I calculated the density of states near the Fermi level and Fermi velocity of 13 crystals that contain mercury with SCAN in VASP 6.6.1, and the table below lists the results. I used structures relaxed beforehand with PBEsol. The mean atomic mass is fixed by the formula, so it is not part of the calculated results.

```
crystal	structure	DOS within 0.2 eV of the Fermi level (states/eV per atom)	mean Fermi velocity (×10⁵ m/s)	mean atomic mass (u)
HgPbSeS	Pmm2	0.170	6.686	130
HgPbSeS	P4/mmm	0.257	6.528	130
HgPbTeSe	P4/mmm	0.272	6.832	154
MgHgTeSe	R3m	0.301	4.473	108
InHg2	I4/mmm	0.336	13.176	172
HgPbTeS	P4/mmm	0.336	7.197	142
HgPbTe2	R-3m	0.351	7.599	166
HgGeTe2	R-3m	0.376	9.391	132
Hg2TeS	P4/mmm	0.435	7.330	140
Hg2SeS	R-3m	0.461	5.472	128
CdHgTeSe	R3m	0.481	5.290	130
ZnHgTeSe	R3m	0.505	5.626	118
HgCdTe2	R-3m	0.526	6.670	142
```

In these crystals the density of states near the Fermi level and the Fermi velocity look unrelated. Not all of these crystals are known to be makeable. Calculations like these cannot settle that, and some exist only on paper.